# Worked example with arsenic-doped crystals and their distance to the site's neighbours, maximum gap near the Fermi level and change in volume per atom

In this example we computed the distance to the site's neighbours, maximum gap near the Fermi level and change in volume per atom of 14 arsenic-doped crystals. Every calculation used r2SCAN and was run in the unnamed code.

| crystal | crystal structure | defect | mean distance to neighbours (Å) | max. gap near the Fermi level (eV) | change in volume (%) |
|---|---|---|---|---|---|
| CaSb2O6 | P-31m | As-doped, cell of 72 atoms | 1.858 | 3.65 | -0.874 |
| BeTe | wurtzite | As-doped, cell of 36 atoms | 2.234 | 2.48 | -1.694 |
| BiVO4 | I4_1/a | As-doped, cell of 24 atoms | 2.518 | 2.42 | 1.006 |
| MgGeP2 | I-42d | As-doped, cell of 32 atoms | 2.504 | 1.71 | 0.685 |
| Zn3Ga2Se6 | R3 | As-doped, cell of 33 atoms | 2.412 | 1.49 | -0.376 |
| Mg2Zn3S5 | R3m | As-doped, cell of 30 atoms | 2.518 | 1.45 | 1.280 |
| MgHgTe2 | I-42d | As-doped, cell of 40 atoms | 2.571 | 1.22 | -1.133 |
| Ga5InN6 | P3m1 | As-doped, cell of 36 atoms | 2.296 | 1.10 | 4.279 |
| GaP | wurtzite | As-doped, cell of 48 atoms | 2.508 | 0.87 | 0.924 |
| Si5Ge7 | C2 | As-doped, cell of 36 atoms | 2.484 | 0.75 | 0.037 |
| SiGe | zinc blende | As-doped, cell of 32 atoms | 2.435 | 0.68 | -0.278 |
| Mg3BN3 | P6_3/mmc | As-doped, cell of 56 atoms | 2.374 | 0.66 | 3.989 |
| Si9Sn | R3m | As-doped, cell of 40 atoms | 2.426 | 0.49 | -1.555 |
| Ag2HgSiSe2S2 | C2 | As-doped, cell of 32 atoms | 2.355 | 0.37 | -0.308 |

The largest change in volume per atom in the table belonged to As-doped Ga5InN6, with 4.279 %, and the smallest to As-doped BeTe, with -1.694 %. We also compared the change in volume per atom with the distance to the site's neighbours, but in this table the two showed no clear relation.